Maximum zone-centre phonon frequency without LO shift and lattice parameter c calculated for crystals of space group P422

Listed here are 6 crystals of space group P422 together with their maximum zone-centre phonon frequency without LO shift and lattice parameter c, which were obtained from PBE calculations in CP2K 2026.2. As for the mean atomic mass, it is fixed by the formula and does not depend on the calculations.

```
crystal,mean atomic mass (u),"max. phonon at Γ, no LO shift (cm⁻¹)",c (Å)
TaNbS8,53.03,365.28,6.172
TaWS8,62.13,335.84,6.085
TaWSe8,99.66,221.48,6.396
TiWTe8,125.25,225.56,6.930
ZrWTe8,129.59,197.06,7.052
WSnTe8,132.33,161.00,8.142
```

Crystals with a higher maximum zone-centre phonon frequency without LO shift tend to have a lower mean atomic mass. An exception is TiWTe8: its maximum zone-centre phonon frequency without LO shift (225.56 cm⁻¹) is higher than that of TaWSe8 (221.48 cm⁻¹), yet its mean atomic mass, 125.25 u, is higher than that of TaWSe8 (99.66 u).